The table below lists the maximum shift of a host atom and outward shift of the neighbours of 12 germanium vacancies, all calculated with PET-OMat-S in UPET 0.3.1.

```
crystal	crystal structure	defect	max. shift of a host atom (Å)	mean outward shift of neighbours (Å)
SiGe7Sn2	R3m	Ge vacancy (site 6 of 7), cell of 29 atoms	0.3	-0.20
Pt4SiGe	Cmmm	Ge vacancy, cell of 23 atoms	0.1	-0.08
CoGe	P2_13	Ge vacancy, cell of 31 atoms	0.1	-0.03
Si7Ge5	P3m1	Ge vacancy (site 4 of 5), cell of 35 atoms	0.6	-0.36
Ge2SiN4	I-42d	Ge vacancy, cell of 27 atoms	0.1	0.07
Ge7Sn3	R3m	Ge vacancy (site 2 of 7), cell of 29 atoms	0.5	-0.30
Si4GeC3	Amm2	Ge vacancy, cell of 31 atoms	0.5	-0.28
HfGe2	Cmcm	Ge vacancy (8-fold site), cell of 29 atoms	0.2	-0.06
Si6GeSn	R3m	Ge vacancy, cell of 31 atoms	1.3	-0.41
NaAlGe	P4/nmm	Ge vacancy, cell of 23 atoms	0.1	-0.10
Si3Ge2	Cm	Ge vacancy (next to 4 Si), cell of 29 atoms	0.4	-0.27
Ge4SnC	P3m1	Ge vacancy (next to 4 Ge), cell of 23 atoms	1.9	-0.60
```

There is a tendency for a larger maximum shift of a host atom to go with a smaller outward shift of the neighbours. It is a tendency, not a strict rule. An example that does not fit is the Ge vacancy in HfGe2, whose maximum shift of a host atom of 0.2 Å is larger than the 0.1 Å of the Ge vacancy in NaAlGe, while its outward shift of the neighbours, at -0.06 Å, is larger than the -0.10 Å of the Ge vacancy in NaAlGe. Among the 4 crystals that contain tin, the maximum shift of a host atom averages 1.0 Å, while the other crystals average 0.3 Å.